Computed mean nearest-neighbour distance and formation energy for a set of crystals of space group P2_13 that contain silicon

We calculated the mean nearest-neighbour distance and formation energy of 9 crystals of space group P2_13 that contain silicon with SevenNet-0, using SevenNet, and collect the results in the table below.

```
crystal  mean nearest-neighbour distance (Å)  formation energy (eV/atom)
MnSi                                  2.2776                      -0.494
FeSi                                  2.2777                      -0.567
CoSi                                  2.3142                      -0.634
CrSi                                  2.3438                      -0.397
NiSi                                  2.3480                      -0.452
IrSi                                  2.4658                      -0.631
RuSi                                  2.4927                      -0.678
MoSi                                  2.5130                      -0.558
PdSi                                  2.5915                      -0.492
```

No systematic correlation between the mean nearest-neighbour distance and the formation energy is apparent in these data. Values of the mean nearest-neighbour distance span the interval between 2.2776 Å, found for MnSi, and 2.5915 Å, found for PdSi.